**Crystals that contain silicon: minimum optical phonon frequency, shear modulus and longitudinal speed of sound**

The table lists the minimum optical phonon frequency, shear modulus and longitudinal speed of sound of 9 crystals that contain silicon, which we calculate with PET-OMat-S in UPET 0.3.1.

| crystal | structure | min. optical phonon at Γ (cm⁻¹) | shear modulus (GPa) | longitudinal speed of sound (km/s) |
|---|---|---|---|---|
| HfNi2PtSi4 | Pm | 89 | 42 | 4.92 |
| Na2CoSiO4 | C2/m | 175 | 82 | 7.47 |
| NiPdPtSi6 | Imm2 | 74 | 14 | 4.93 |
| MgSiN2 | P3m1 | 205 | 85 | 9.27 |
| Si4GeC5 | P3m1 | 131 | 175 | 10.72 |
| Si3Ge2SnC2 | Cmm2 | 62 | 41 | 5.65 |
| Zn2SiSnP4 | I-4 | 95 | 47 | 5.86 |
| Si3Bi4 | P-43m | 45 | 16 | 2.91 |
| Nb3CoNi4Si4 | Pm | 110 | 85 | 6.53 |

MgSiN2 has the highest minimum optical phonon frequency in the table (205 cm⁻¹), and Si3Bi4 has the lowest minimum optical phonon frequency (45 cm⁻¹). The data show a broad trend in which the longitudinal speed of sound is higher where the minimum optical phonon frequency is higher. HfNi2PtSi4 departs from this trend: its minimum optical phonon frequency is higher than that of Si3Ge2SnC2 (89 cm⁻¹ against 62 cm⁻¹), yet its longitudinal speed of sound is lower (4.92 km/s against 5.65 km/s).

These calculations do not establish that every crystal listed can be synthesised. Some are known only as theoretical structures.